## Mercury-doped crystals: change in volume per atom, distance to the site's neighbours and substitution energy

For 10 mercury-doped crystals, the table gives the change in volume per atom, distance to the site's neighbours and substitution energy as calculated with MACE-MPA-0+D3(BJ). The calculations were run in MACE.

```json
[
  {"crystal": "ScAlN2", "crystal structure": "R-3m", "defect": "Hg-doped, cell of 32 atoms", "change in volume (%)": 4.0, "mean distance to neighbours (Å)": 2.273, "substitution energy (eV)": 6.8},
  {"crystal": "K2NaGaAs2", "crystal structure": "C2/c", "defect": "Hg-doped, cell of 24 atoms", "change in volume (%)": 3.1, "mean distance to neighbours (Å)": 2.769, "substitution energy (eV)": 1.1},
  {"crystal": "Cu2AgPS4", "crystal structure": "I-42m", "defect": "Hg-doped, cell of 32 atoms", "change in volume (%)": 2.6, "mean distance to neighbours (Å)": 2.539, "substitution energy (eV)": 0.9},
  {"crystal": "AlAgS2", "crystal structure": "I-42d", "defect": "Hg-doped, cell of 32 atoms", "change in volume (%)": 2.1, "mean distance to neighbours (Å)": 2.531, "substitution energy (eV)": 3.1},
  {"crystal": "Al4AsP3", "crystal structure": "Amm2", "defect": "Hg-doped, cell of 32 atoms", "change in volume (%)": 1.7, "mean distance to neighbours (Å)": 2.569, "substitution energy (eV)": 1.9},
  {"crystal": "ZnSnTe2", "crystal structure": "R3m", "defect": "Hg-doped, cell of 28 atoms", "change in volume (%)": 1.3, "mean distance to neighbours (Å)": 2.792, "substitution energy (eV)": 0.7},
  {"crystal": "GaAlAs2", "crystal structure": "P3m1", "defect": "Hg-doped, cell of 36 atoms", "change in volume (%)": 1.3, "mean distance to neighbours (Å)": 2.614, "substitution energy (eV)": 1.5},
  {"crystal": "Zn5Te4Se", "crystal structure": "R3m", "defect": "Hg-doped, cell of 40 atoms", "change in volume (%)": 1.1, "mean distance to neighbours (Å)": 2.784, "substitution energy (eV)": 0.8},
  {"crystal": "GaInTe2", "crystal structure": "P-6m2", "defect": "Hg-doped, cell of 32 atoms", "change in volume (%)": -0.2, "mean distance to neighbours (Å)": 2.853, "substitution energy (eV)": 0.6},
  {"crystal": "AlIn5P6", "crystal structure": "Pm", "defect": "Hg-doped, cell of 24 atoms", "change in volume (%)": -0.6, "mean distance to neighbours (Å)": 2.537, "substitution energy (eV)": 0.8}
]
```

Crystals with a higher substitution energy mostly have a smaller distance to the site's neighbours. Hg-doped GaAlAs2 and Hg-doped AlIn5P6 go against this. The substitution energy of Hg-doped GaAlAs2 is higher (1.5 eV against 0.8 eV), but its distance to the site's neighbours is larger than that of Hg-doped AlIn5P6 (2.614 Å against 2.537 Å). If you separate the 3 crystals that contain tellurium from the others, the mean distance to the site's neighbours comes to 2.810 Å for them and 2.547 Å for the rest. All defects here are neutral. Their energies refer to atoms exchanged with the pure elements.